A table of minimum optical phonon frequency and Debye temperature for crystals of space group R3m

This table collects calculated minimum optical phonon frequency and Debye temperature for 16 crystals of space group R3m, obtained with PET-OMat-S in UPET. The mean atomic mass was not calculated with the method above. It follows from the chemical formula.

```
crystal,min. optical phonon at Γ (cm⁻¹),elastic Debye temperature (K),mean atomic mass (u)
In4BSb5,24,183.8,107.89
ZnBe3Se2S2,67,458.0,39.31
Ta2GaC,108,393.4,110.91
PdSnSb2,26,115.9,117.16
CrCdTe2,31,130.8,104.90
NaTiIN,77,321.1,52.94
K4MgAsP,49,210.7,40.94
TaAlW5Mo,105,317.6,152.89
Cd4HgSe4S,21,178.4,99.82
NaCrSeS,123,344.6,46.50
TiAl2Ag,70,345.1,52.43
Ga2In3As2P3,37,295.1,72.67
TiSi4C5,111,894.1,22.03
WMoGe,92,302.0,117.47
CrCuAsBr,27,218.4,67.59
Ga7Sb6P,26,255.8,89.26
```

The minimum optical phonon frequency and the Debye temperature tend to rise together: a higher minimum optical phonon frequency usually goes with a higher Debye temperature. The tendency does not hold for TaAlW5Mo and ZnBe3Se2S2. Although the minimum optical phonon frequency of TaAlW5Mo is higher (105 cm⁻¹ against 67 cm⁻¹), its Debye temperature is lower (317.6 K against 458.0 K). Likewise, CrCdTe2 has a higher minimum optical phonon frequency than Ga7Sb6P (31 cm⁻¹ and 26 cm⁻¹), while its Debye temperature is lower, with 130.8 K compared with 255.8 K. TiSi4C5 has the highest Debye temperature in the table, 894.1 K, and PdSnSb2 has the lowest, 115.9 K.